**Crystals that contain indium and their band gaps**

The band gaps shown here for 7 crystals that contain indium were obtained by calculation, with PBE as the method and FLEUR MaX-R8.1 as the program. For the structures themselves we relied on a previous relaxation with PBEsol. The mean atomic mass is not a calculated result. It follows directly from the formula.

```
crystal             mean atomic mass (u)  band gap (eV)
AlGa2InO6 (P-3m1)                  37.72            2.3
Sc2InN3 (I4/mmm)                   41.13            0.5
Sc3InN4 (Pm-3m)                    38.21            0.4
Al2In2Sb3As (Cmm2)                 90.48            0.3
AlIn2Sb3 (P3m1)                   103.65            0.2
In3Au (I4/mmm)                    135.36            0.0
Ti2In3Au3 (Amm2)                  128.89            0.0
```

By mean atomic mass alone, AlGa2InO6 (37.72 u) and Sc3InN4 (38.21 u) are hard to tell apart. Their band gaps, 2.3 eV and 0.4 eV, are clearly different. There is an inverse tendency here: a higher mean atomic mass usually comes with a smaller band gap. The tendency does not always hold. For Sc2InN3 the mean atomic mass is 41.13 u, for Sc3InN4 it is 38.21 u. The band gap of Sc2InN3 is 0.5 eV, which is larger than the 0.4 eV of Sc3InN4. If we separate out the 3 crystals that contain aluminium, their mean band gap is 0.9 eV, against 0.2 eV for the rest.